### Band gaps for a set of crystals that contain chlorine

We consider here 8 crystals that contain chlorine, whose band gaps were computed with PBE+SOC in SIESTA and are listed in the table that follows. The geometries used here are those obtained from an earlier relaxation with PBE. Unlike the other columns, the mean atomic mass is fixed by the formula alone and was not calculated.

| crystal | structure | band gap (eV) | mean atomic mass (u) |
|---|---|---|---|
| SrClF | P4/nmm | 6.1 | 47.4 |
| BaSr3Cl4F4 | I4mm | 5.9 | 51.5 |
| Ba3SrCl4F4 | I4mm | 5.9 | 59.8 |
| LiAg3Br2Cl2 | P4mm | 1.0 | 70.2 |
| K2SnPbCl6 | P4/mmm | 0.6 | 61.7 |
| Ag2Cl3 | R-3c | 0.0 | 64.4 |
| Rb2Na2PCl | R-3m | 0.0 | 47.2 |
| Rb2K2PCl | R-3m | 0.0 | 52.6 |

A similar mean atomic mass does not guarantee a similar band gap: SrClF (47.4 u) and Rb2Na2PCl (47.2 u) have band gaps of 6.1 eV and 0.0 eV respectively. The band gap does not appear to follow the mean atomic mass in any consistent way here. A mean band gap of 6.0 eV is found for the 3 crystals that contain fluorine, and one of 0.3 eV for the remaining crystals.